Films that contain antimony: electron affinity, band gap, surface energy and ionisation energy

The following table brings together 20 films that contain antimony, with electron affinity, band gap, surface energy and ionisation energy for each, as calculated with PBEsol in the program Quantum ESPRESSO.

```
crystal             crystal structure    film  electron affinity (eV)  band gap (eV)  surface energy (J/m²)  ionisation energy (eV)
Ca2SbBr(11-20)                  P-6m2   7.9 Å                     2.7          1.131                    0.3                     3.9
SrCuSb(11-20)                P6_3/mmc   8.9 Å                     2.9          0.789                    0.9                     3.7
KCdSb(100)                     P4/nmm  11.9 Å                     3.2          0.156                    0.4                     3.3
BaCd2Sb2(10-11)                 P-3m1   3.7 Å                     3.3          0.681                    0.4                     4.0
AlSb(10-10)                  wurtzite   3.8 Å                     3.4          1.829                    0.5                     5.2
Al2Ga3SbAs4(11-20)                R3m   4.1 Å                     3.8          1.554                    0.5                     5.3
AlIn4Sb5(100)                    Imm2   4.6 Å                     3.8          1.119                    0.4                     4.9
AlGaInSb3(11-20)                 P3m1   4.4 Å                     3.8          1.135                    0.4                     5.0
Al2BSbAs2(100)                   Imm2   3.9 Å                     3.9          1.540                    0.7                     5.4
GaInSb2(11-20)                   P3m1   8.9 Å                     3.9          0.914                    0.4                     4.8
KSbF6(001)                      Fm-3m   4.5 Å                     3.9          5.477                    0.1                     9.4
AlGaSbP(11-20)                   P3m1   4.1 Å                     3.9          1.550                    0.5                     5.5
AlGa2InSb4(11-20)                P3m1   8.8 Å                     3.9          0.936                    0.4                     4.9
Ga2InSbP2(100)                  I-4m2   4.1 Å                     4.0          0.781                    0.5                     4.8
AlInSbAs(11-20)                   R3m   8.7 Å                     4.1          0.897                    0.6                     5.0
GaSb(10-10)                  wurtzite   7.5 Å                     4.1          0.480                    0.5                     4.6
In3Sb2As(11-20)                  P3m1   6.8 Å                     4.5          0.225                    0.5                     4.7
In6SbAs5(010)                      Cm   6.5 Å                     4.6          0.183                    0.6                     4.7
InAuSb2(11-20)                   P3m1   6.4 Å                     4.6          0.199                    0.3                     4.8
ZnSb2O6(100)                 P4_2/mnm   7.0 Å                     6.5          1.616                    1.2                     8.1
```

In most cases, the crystals with the higher ionisation energy are also the ones with the larger band gap. Not every crystal follows suit. Although Ga2InSbP2(100) exceeds Ca2SbBr(11-20) in ionisation energy, with 4.8 eV against 3.9 eV, its band gap of 0.781 eV is smaller than that of Ca2SbBr(11-20), which is 1.131 eV. A second exception involves InAuSb2(11-20) and SrCuSb(11-20): InAuSb2(11-20) has the higher ionisation energy, 4.8 eV against 3.7 eV, yet its band gap is smaller, at 0.199 eV compared with 0.789 eV for SrCuSb(11-20). Of all the crystals listed, KSbF6(001) has the largest band gap, namely 5.477 eV, and KCdSb(100) the smallest, namely 0.156 eV.